The table lists degree of spin polarisation near the Fermi level and formation energy for 6 crystals of space group P4/mmm. All values were calculated with PBE in GPAW.

| crystal | degree of spin polarisation (%) | formation energy (eV/atom) |
|---|---|---|
| MnFePd6 | 23.4 | -0.1668 |
| AlCo6Mo | 25.3 | -0.1169 |
| Mn4CoNi5 | 66.5 | 0.0224 |
| GaFe6Pt | 42.4 | -0.0814 |
| CaV2PbO6 | 11.0 | -2.2405 |
| Fe6PtGe | 31.7 | -0.0813 |

The degree of spin polarisation near the Fermi level is highest for Mn4CoNi5 (66.5 %) and lowest for CaV2PbO6 (11.0 %). A higher degree of spin polarisation near the Fermi level goes with a higher formation energy in most cases here. GaFe6Pt and Fe6PtGe go against this. The degree of spin polarisation near the Fermi level of GaFe6Pt is higher, 42.4 % against 31.7 %. Yet its formation energy is lower, -0.0814 eV/atom against -0.0813 eV/atom.